**The Fermi velocity and mean nearest-neighbour distance of crystals of two elements**

We look at the Fermi velocity and mean nearest-neighbour distance of 15 crystals of two elements. The numbers are calculated, not measured. The method is LDA, and the program is GPAW.

```
crystal     structure  mean Fermi velocity (×10⁵ m/s)  mean nearest-neighbour distance (Å)
V2Co     antifluorite                           2.355                               2.3496
NbGa3          I4/mmm                           3.596                               2.6466
PdS         NiAs type                           4.153                               2.4893
MnRh        CsCl type                           4.460                               2.5628
TiAs        rock salt                           4.574                               2.5394
Ge3C             P3m1                           4.765                               2.1263
LuRu        CsCl type                           4.925                               2.8161
NbS2        CdI2 type                           5.083                               2.4461
TaPd2            Immm                           5.415                               2.7431
AgMo          WC type                           5.945                               2.7155
RuW3       Cu3Au type                           6.069                               2.7623
NiSn        CsCl type                           6.156                               2.6978
SrAl2          P6/mmm                           6.203                               2.8838
LuAl3      Cu3Au type                           7.720                               2.9042
NbW             Fd-3m                           8.159                               2.7513
```

The Fermi velocity is highest for NbW (8.159 ×10⁵ m/s). It is lowest for V2Co (2.355 ×10⁵ m/s). Crystals with a larger mean nearest-neighbour distance mostly have a higher Fermi velocity as well. This is a tendency, not a strict rule.

One exception is LuRu against NiSn. LuRu has the larger mean nearest-neighbour distance (2.8161 Å against 2.6978 Å). Yet its Fermi velocity is lower: 4.925 ×10⁵ m/s against 6.156 ×10⁵ m/s. We see the same break with NbGa3 and Ge3C. For NbGa3, the mean nearest-neighbour distance is 2.6466 Å. For Ge3C, it is 2.1263 Å. So NbGa3 has the larger mean nearest-neighbour distance of the two. Still, its Fermi velocity is lower: 3.596 ×10⁵ m/s for NbGa3 and 4.765 ×10⁵ m/s for Ge3C. For TaPd2 and NbW, the mean nearest-neighbour distance nearly matches, at 2.7431 Å and 2.7513 Å. The Fermi velocity clearly does not, at 5.415 ×10⁵ m/s and 8.159 ×10⁵ m/s.